The maximum shift of a host atom and outward shift of the neighbours of silicon vacancies in crystals that contain germanium

The table below lists the maximum shift of a host atom and outward shift of the neighbours of 18 silicon vacancies in crystals that contain germanium, all calculated with GFN1-xTB in tblite.

| crystal | crystal structure | defect | max. shift of a host atom (Å) | mean outward shift of neighbours (Å) |
|---|---|---|---|---|
| Si6GeSnC6 | R3m | Si vacancy (site 3 of 6), cell of 41 atoms | 0.355 | 0.315 |
| Si3Ge3Sn2 | Cm | Si vacancy (site 1 of 3), cell of 31 atoms | 0.769 | -0.545 |
| Si9Ge5 | Cm | Si vacancy (site 6 of 9), cell of 27 atoms | 0.206 | -0.066 |
| Si4GeSnC4 | R3m | Si vacancy (site 3 of 4), cell of 29 atoms | 2.948 | -0.002 |
| SiGe | C2/m | Si vacancy, −1% biaxial strain in the (11-20) plane, cell of 35 atoms | 0.587 | -0.293 |
| SiGe2Sn | P-4m2 | Si vacancy, cell of 31 atoms | 0.261 | -0.225 |
| Si5Ge3 | Cm | Si vacancy (site 4 of 5), cell of 31 atoms | 0.183 | -0.097 |
| Si5Ge3SnC3 | Cm | Si vacancy (site 1 of 5), cell of 23 atoms | 0.435 | 0.247 |
| Si3Ge5Sn2 | R3m | Si vacancy (next to 4 Ge), cell of 29 atoms | 0.130 | -0.095 |
| SiGeSn2 | P3m1 | Si vacancy (next to 1 Ge and 3 Sn), cell of 31 atoms | 0.695 | -0.653 |
| Si3Ge2 | R3m | Si vacancy (site 6 of 6), cell of 39 atoms | 0.205 | -0.124 |
| Si5Ge6Sn | Pmm2 | Si vacancy (site 1 of 3), cell of 23 atoms | 0.312 | -0.140 |
| Si3Ge | Imm2 | Si vacancy (next to 1 Ge and 3 Si), +1% biaxial strain in the (010) plane, cell of 31 atoms | 0.790 | 0.166 |
| Si6Ge9Sn | P3m1 | Si vacancy (site 5 of 6), cell of 47 atoms | 0.564 | -0.320 |
| Si2GeSn | P3m1 | Si vacancy (next to 1 Si and 3 Sn), cell of 35 atoms | 0.697 | -0.685 |
| Si3Ge5 | P3m1 | Si vacancy (site 1 of 3), cell of 31 atoms | 0.185 | -0.117 |
| Si5GeN8 | R-3m | Si vacancy (4-fold site), cell of 27 atoms | 0.262 | 0.246 |
| Si5GeSnC5 | P3m1 | Si vacancy (site 3 of 5), cell of 35 atoms | 0.415 | 0.344 |

A quick scan shows that the maximum shift of a host atom ranges from 0.130 Å for the Si vacancy in Si3Ge5Sn2 up to 2.948 Å for the Si vacancy in Si4GeSnC4. Next, look at outward shift of the neighbours against maximum shift of a host atom. Here the values do not follow any clear pattern. On average, the maximum shift of a host atom is 1.038 Å for the 4 crystals that contain carbon and 0.418 Å for the remaining ones.